Crystals that contain aluminium compared by Debye temperature, elastic constant C12, estimated Vickers hardness and Poisson's ratio

With SevenNet-0 in SevenNet, we calculate the Debye temperature, elastic constant C12, estimated Vickers hardness and Poisson's ratio of 6 crystals that contain aluminium and list them below.

| crystal | structure | elastic Debye temperature (K) | C12 (GPa) | estimated Vickers hardness (GPa) | Poisson's ratio |
|---|---|---|---|---|---|
| Al3P2N | P3m1 | 495.05 | 77 | 5.59 | 0.342 |
| AlP | zinc blende | 442.84 | 72 | 4.63 | 0.341 |
| Al2Ga4Sb3P3 | P-4m2 | 249.01 | 35 | 3.15 | 0.338 |
| Al7Sb2P5 | R3m | 354.90 | 52 | 4.19 | 0.329 |
| AlGa3In2P6 | P3m1 | 315.96 | 50 | 4.33 | 0.316 |
| Al2GaAs3 | P3m1 | 322.01 | 44 | 4.77 | 0.290 |

Where the Poisson's ratio is higher, the elastic constant C12 tends to be higher too. Al2Ga4Sb3P3 and AlGa3In2P6 break the tendency. The Poisson's ratio is higher for Al2Ga4Sb3P3 (0.338, against 0.316), while the elastic constant C12 is lower for Al2Ga4Sb3P3 (35 GPa, against 50 GPa).